The mean nearest-neighbour distance and density of crystals of three elements

Listed below are 14 crystals of three elements with their mean nearest-neighbour distance and density, each worked out in UPET 0.3.1 with PET-MAD-S 1.6+D3(BJ).

| crystal | mean nearest-neighbour distance (Å) | density (g/cm³) |
|---|---|---|
| AgBF4 (Cmcm) | 1.578 | 4.120 |
| Ge2SiN4 (P2_1/m) | 1.769 | 4.715 |
| CdSiN2 (R3m) | 1.826 | 5.848 |
| Si3GeC4 (P3m1) | 1.891 | 3.999 |
| BaMg2F6 (P-3m1) | 2.116 | 4.221 |
| NaLiH2 (P4/mmm) | 2.195 | 1.249 |
| Al3As2P (P3m1) | 2.403 | 3.326 |
| Ga5InSe6 (Cm) | 2.468 | 5.156 |
| Li2BrCl (Fd-3m) | 2.602 | 2.969 |
| Sn3Se5S (R3) | 2.654 | 5.652 |
| Y5AlP6 (P-6m2) | 2.691 | 3.427 |
| In2SbAs (P-4m2) | 2.692 | 5.697 |
| ZnPbTe2 (P-6m2) | 2.769 | 5.718 |
| CsSnI3 (cubic perovskite) | 3.341 | 4.468 |

Knowing the mean nearest-neighbour distance of a crystal here tells you little about its density.